This entry recorded the work function and surface energy of 10 films with (111) faces. All values were calculated at the PBEsol level with VASP 6.6.1.

```
crystal     crystal structure    film  work function (eV)  surface energy (J/m²)
MnPt3(111)         Cu3Au type  11.2 Å                 5.3                   1.99
Ru2P(111)        antifluorite  15.8 Å                 4.7                   2.07
W(111)                    bcc  16.4 Å                 4.3                   3.82
Ti3Ag(111)         Cu3Au type   4.7 Å                 4.2                   1.88
NbCd3(111)         Cu3Au type   4.9 Å                 4.2                   1.25
Al3Cu(111)         Cu3Au type   6.7 Å                 4.2                   0.90
YIn3(111)          Cu3Au type   7.9 Å                 4.0                   0.86
SrBi3(111)         Cu3Au type  14.4 Å                 3.7                   0.47
Pr(111)                   fcc   5.2 Å                 3.4                   1.07
AcH2(111)            fluorite   6.7 Å                 2.3                   0.69
```

- The surface energy ranged from 0.47 J/m² for SrBi3(111) to 3.82 J/m² for W(111).
- The table showed a tendency for crystals of larger work function to have a higher surface energy.
- Not every crystal followed this tendency. MnPt3(111), with a work function of 5.3 eV, had a larger work function than W(111) (4.3 eV), yet its surface energy of 1.99 J/m² was lower than the 3.82 J/m² of W(111).